**Calculated formation energy, transverse speed of sound and shear modulus of crystals of space group P1**

For 9 crystals of space group P1, the formation energy, transverse speed of sound and shear modulus were calculated with PET-OMAD-S using UPET. The results are given in the table below.

| crystal | formation energy (eV/atom) | transverse speed of sound (km/s) | shear modulus (GPa) |
|---|---|---|---|
| Ge2SnPbBi4Te10 | −0.1661 | 1.500 | 16 |
| GePbBi2Te5 | −0.1707 | 1.450 | 16 |
| AlGa3In8P12 | −0.2678 | 2.722 | 33 |
| Cd4Si2GeSnN8 | −0.3166 | 3.260 | 69 |
| AlAgSiTeSe3 | −0.4209 | 1.985 | 20 |
| AlGaIn2S6 | −0.6992 | 2.192 | 17 |
| Mg4Si2GeSnN8 | −0.9246 | 4.552 | 84 |
| Ta3Nb3P2N4 | −0.9350 | 3.533 | 130 |
| Sc3Al2InN6 | −1.3700 | 4.819 | 119 |

- The mean shear modulus was 100 GPa among the 4 crystals that contain nitrogen and 20 GPa among those that did not.
- When the crystals were compared pairwise, the one with the higher shear modulus usually also had the higher transverse speed of sound.
- Compared with AlGaIn2S6, AlAgSiTeSe3 had a higher shear modulus (20 GPa against 17 GPa) but a lower transverse speed of sound (1.985 km/s against 2.192 km/s), contrary to the trend.